**Crystals of space group I4/mmm: effective hole mass, volume per atom and effective electron mass**

Here we collect the effective hole mass, volume per atom and effective electron mass of 6 crystals of space group I4/mmm. The values come from calculations with PBEsol, run in Quantum ESPRESSO.

```
crystal,hole mass (mₑ),volume per atom (Å³),electron mass (mₑ)
CaZn2O3,1.0,11.1,0.2
MgZn2O3,0.8,9.6,0.2
Li2GeN2,1.1,14.4,0.4
Rb3Ca2Cl7,2.1,31.4,0.4
BaO2,2.8,16.3,0.6
Li2La2Ti3O10,1.5,11.4,0.6
```

The smallest volume per atom belongs to MgZn2O3 (9.6 Å³). The largest belongs to Rb3Ca2Cl7 (31.4 Å³). Crystals with a larger volume per atom mostly have a larger effective hole mass as well. An exception is Li2GeN2. Its volume per atom of 14.4 Å³ is larger than the 11.4 Å³ of Li2La2Ti3O10. Its effective hole mass of 1.1 mₑ is smaller than the 1.5 mₑ of Li2La2Ti3O10.